# Crystals that contain iodine compared by elastic constant C12 and maximum zone-centre phonon frequency without LO shift

The following 8 crystals that contain iodine were calculated with SevenNet-l3i5+D3(BJ), using SevenNet. For each crystal the table shows the elastic constant C12 and maximum zone-centre phonon frequency without LO shift.

| crystal | structure | C12 (GPa) | max. phonon at Γ, no LO shift (cm⁻¹) |
|---|---|---|---|
| Sn2I3Br | P3m1 | 13 | 145 |
| Ca2I3Br | P3m1 | 11 | 201 |
| K2CdI2F2 | P4/mmm | 19 | 279 |
| Cs2GeI3Cl3 | R3m | 11 | 282 |
| Mg2PI | R3m | 38 | 438 |
| LuScI2O2 | P4mm | 31 | 527 |
| RbNaI2O8 | R-3m | 8 | 838 |
| Na2InH4IO4 | P4/nmm | 27 | 3526 |

The maximum zone-centre phonon frequency without LO shift and the elastic constant C12 do not appear to be related in any clear way for these crystals. Of all the crystals listed, Mg2PI has the highest elastic constant C12, at 38 GPa. The lowest value belongs to RbNaI2O8, at 8 GPa.